Below are minimum direct gaps of 14 crystals of four elements. They come from r2SCAN calculations run in VASP. Before these calculations, the structures had been relaxed with PBE. The mean atomic mass is not a result of the calculations. It follows from the formula.

| crystal | structure | mean atomic mass (u) | minimum direct gap (eV) |
|---|---|---|---|
| PbBiClO2 | Cmcm | 97 | 2.543 |
| HfTiPb2O6 | Fm-3m | 74 | 2.953 |
| Ag2SiPbS4 | C2/m | 72 | 0.893 |
| LiAlIr4O8 | F-43m | 66 | 1.417 |
| La2LuAlO6 | Pm | 58 | 3.989 |
| Ba3HfTi2O9 | Pmm2 | 55 | 2.972 |
| Al3SbAsP | Cm | 51 | 1.162 |
| Sr2NbInO6 | Fm-3m | 48 | 4.068 |
| ZrHfTi2O8 | I-4 | 41 | 3.697 |
| La2ScAl3O9 | Cmmm | 37 | 2.775 |
| ScAl2InN4 | Pm | 34 | 2.556 |
| MoTeSO9 | Amm2 | 33 | 0.368 |
| Si2GeSnO8 | Cmm2 | 31 | 2.801 |
| RbAlSiO4 | P6_3 | 29 | 5.160 |

The mean atomic mass and the minimum direct gap show no clear relation in this table. The largest minimum direct gap belongs to RbAlSiO4. The smallest belongs to MoTeSO9.